## Minimum direct gap and ionisation energy across films with (11-20) faces

The rows hold 11 films with (11-20) faces. Their minimum direct gap and ionisation energy are calculated values, obtained with PBE0@PBE in GPAW. All crystal structures had been relaxed with PBEsol before these calculations.

\begin{tabular}{lrrrr}
\hline
crystal & crystal structure & film & minimum direct gap (eV) & ionisation energy (eV) \\
\hline
Al3GaO6(11-20) & R-3 & 9.7 Å & 5.694 & 9.109 \\
ZnCdSeS(11-20) & P3m1 & 6.1 Å & 3.834 & 7.040 \\
Zn2SeS(11-20) & R3m & 7.8 Å & 3.978 & 6.988 \\
AlGa2N3(11-20) & P3m1 & 7.9 Å & 3.780 & 6.901 \\
Zn2PI(11-20) & P3m1 & 6.0 Å & 3.718 & 6.481 \\
Zn4TeS3(11-20) & P3m1 & 9.8 Å & 3.300 & 6.161 \\
Mg2PCl(11-20) & P-6m2 & 6.7 Å & 3.283 & 5.798 \\
CaPbTe2(11-20) & R-3m & 4.5 Å & 3.718 & 5.789 \\
Si3Ge(11-20) & R3m & 5.8 Å, H-capped & 2.798 & 5.517 \\
InBSbP(11-20) & P3m1 & 7.8 Å & 2.202 & 5.335 \\
NaSbTe2(11-20) & R-3m & 8.7 Å & 2.216 & 5.205 \\
\hline
\end{tabular}

The largest minimum direct gap belongs to Al3GaO6(11-20) (5.694 eV), and the smallest minimum direct gap to InBSbP(11-20) (2.202 eV). Crystals with a larger minimum direct gap tend to have a higher ionisation energy. One exception is CaPbTe2(11-20). Its minimum direct gap is larger than that of Zn4TeS3(11-20), 3.718 eV against 3.300 eV. Yet its ionisation energy is lower, 5.789 eV against 6.161 eV.